The following table contains calculated values: the mean nearest-neighbour distance and work function of 16 films that contain aluminium, obtained with PBE in CP2K 2026.2.

| crystal | crystal structure | film | mean nearest-neighbour distance (Å) | work function (eV) |
|---|---|---|---|---|
| Al2Cd(001) | – | 8 Å, Al at the surface | 3.061 | 4.49 |
| AlNiCu(100) | I4mm | 4.4 Å | 2.466 | 4.50 |
| AlIr(11-20) | R-3m | 4.2 Å | 2.598 | 4.38 |
| AlNiPdBi(100) | Pmn2_1 | 4.2 Å | 2.475 | 4.20 |
| Al2Cu(101) | – | 8 Å, Cu at the surface | 2.500 | 4.40 |
| Al2WMoSi2(010) | – | 8 Å, Al at the surface | 2.605 | 3.43 |
| AlCu2Sn(10-10) | – | 7 Å, Al at the surface | 2.501 | 4.24 |
| InAlN2(11-20) | R-3m | 4.6 Å | 2.093 | 4.55 |
| AlNi3B2(001) | – | 9 Å, Al at the surface | 2.031 | 3.88 |
| AlNi(001) | – | 10 Å, Al at the surface | 2.447 | 4.01 |
| Al4RuOs(100) | C2/m | 4.2 Å | 2.606 | 3.42 |
| Al3Ni2Cu(010) | Cmmm | 18.4 Å | 2.499 | 4.52 |
| HfAlAu4(110) | – | 9 Å, Hf at the surface | 2.739 | 4.92 |
| AlRu(110) | CsCl type | 6.3 Å | 2.584 | 4.85 |
| Sc2AlN3(001) | Immm | 4.6 Å | 2.095 | 3.16 |
| ScTaAl2(100) | Pmn2_1 | 3.8 Å | 2.673 | 3.82 |

Knowing the mean nearest-neighbour distance of a crystal in this table does not allow a reliable estimate of its work function. AlIr(11-20) (mean nearest-neighbour distance 2.598 Å, work function 4.38 eV) and Al4RuOs(100) (mean nearest-neighbour distance 2.606 Å, work function 3.42 eV) agree closely in the first property and differ clearly in the second.